# Table of Young's modulus, maximum zone-centre phonon frequency without LO shift and density for crystals that contain tungsten

Here is a table of 13 crystals that contain tungsten with their Young's modulus, maximum zone-centre phonon frequency without LO shift and density, all calculated with MACE-MPA-0 in MACE.

| crystal | structure | Young's modulus (GPa) | max. phonon at Γ, no LO shift (cm⁻¹) | density (g/cm³) |
|---|---|---|---|---|
| W2MoO9 | P-3m1 | 279 | 998.4 | 5.86 |
| ReW2O9 | P-3m1 | 282 | 989.1 | 6.84 |
| MgZnW2O8 | P2 | 157 | 849.2 | 7.01 |
| W3Mo2Si10 | Fmmm | 467 | 395.4 | 8.38 |
| W2Si3Ge | Cm | 441 | 381.1 | 10.43 |
| W5Si6Ge4 | Cm | 414 | 371.1 | 10.74 |
| W4GeC3 | P-43m | 30 | 522.7 | 11.31 |
| VWN2 | P-3m1 | 426 | 524.8 | 11.45 |
| ZrRu2W | P4/mmm | 180 | 165.4 | 11.96 |
| TaRuW | Amm2 | 212 | 174.0 | 16.14 |
| TaIrWMo | F-43m | 117 | 186.3 | 16.90 |
| TaReW | Amm2 | 359 | 187.9 | 18.72 |
| PtIrRuW | Pmm2 | 401 | 172.3 | 18.91 |

Crystals with a higher density tend to have a lower maximum zone-centre phonon frequency without LO shift, though this is a tendency rather than a strict rule. VWN2 and W2Si3Ge are a case where the trend breaks. Although VWN2 has the higher density, at 11.45 g/cm³ versus 10.43 g/cm³, its maximum zone-centre phonon frequency without LO shift is higher, at 524.8 cm⁻¹ versus 381.1 cm⁻¹. ZrRu2W and TaReW break the pattern as well. Although TaReW has the higher density (18.72 g/cm³, compared with 11.96 g/cm³ for ZrRu2W), its maximum zone-centre phonon frequency without LO shift of 187.9 cm⁻¹ is higher than the 165.4 cm⁻¹ of ZrRu2W. The mean maximum zone-centre phonon frequency without LO shift is 945.6 cm⁻¹ for the 3 crystals that contain oxygen and 308.1 cm⁻¹ for all the others.